# Computed volume per atom, maximum zone-centre phonon frequency without LO shift and minimum optical phonon frequency of crystals of space group Pmm2

For 9 crystals of space group Pmm2, we calculated volume per atom, maximum zone-centre phonon frequency without LO shift and minimum optical phonon frequency with PET-MAD-S 1.6 as implemented in UPET 0.3.1, and the results are collected below. The mean atomic mass column is not a result of the calculations but follows from the formula.

| crystal | volume per atom (Å³) | max. phonon at Γ, no LO shift (cm⁻¹) | mean atomic mass (u) | min. optical phonon at Γ (cm⁻¹) |
|---|---|---|---|---|
| Zn2Cd4Te5Se | 31.809 | 190.79 | 108 | 28.50 |
| AlAg6Bi | 18.747 | 201.17 | 110 | 43.52 |
| LaPt2GePb | 21.812 | 221.63 | 162 | -51.28 |
| GaIn3Sb3P | 30.910 | 288.45 | 101 | 37.48 |
| Hf2SiC | 16.318 | 421.87 | 99 | 10.17 |
| Al3AsP2 | 21.295 | 460.41 | 36 | 76.76 |
| WMoN2 | 10.096 | 577.44 | 77 | 80.96 |
| Si3GeSnC3 | 13.509 | 802.03 | 39 | 104.90 |
| CrW3O12 | 13.559 | 1024.48 | 50 | -218.70 |

Looking at the volume per atom, Zn2Cd4Te5Se sits at the top with 31.809 Å³, while WMoN2 is at the bottom with 10.096 Å³. The volume per atom and the maximum zone-centre phonon frequency without LO shift tend to move in opposite directions: where the volume per atom is larger, the maximum zone-centre phonon frequency without LO shift is mostly lower. The tendency does not hold for GaIn3Sb3P and AlAg6Bi. The volume per atom is 30.910 Å³ for GaIn3Sb3P and 18.747 Å³ for AlAg6Bi, while the maximum zone-centre phonon frequency without LO shift is 288.45 cm⁻¹ and 201.17 cm⁻¹ respectively, so the maximum zone-centre phonon frequency without LO shift of GaIn3Sb3P is higher. A quick reading tip for the table: negative entries are imaginary frequencies, and any imaginary frequency tells us this form of the structure is not stable.